Below, 7 crystals with the fcc structure are listed together with their bulk modulus and lattice parameter a. All values were computed in VASP 6.6.1 with PBE+D3(BJ).

```
crystal  bulk modulus (GPa)  a (Å)
Cu                      165  3.568
Al                       88  3.981
Cd                       55  4.404
Ba                        8  6.234
K                         4  6.509
Rb                        3  7.000
Cs                        2  7.622
```

Among these crystals, Cs has the largest lattice parameter a (7.622 Å) and Cu the smallest lattice parameter a (3.568 Å). Sorting the crystals by bulk modulus gives exactly the reverse of the order obtained by sorting them by lattice parameter a.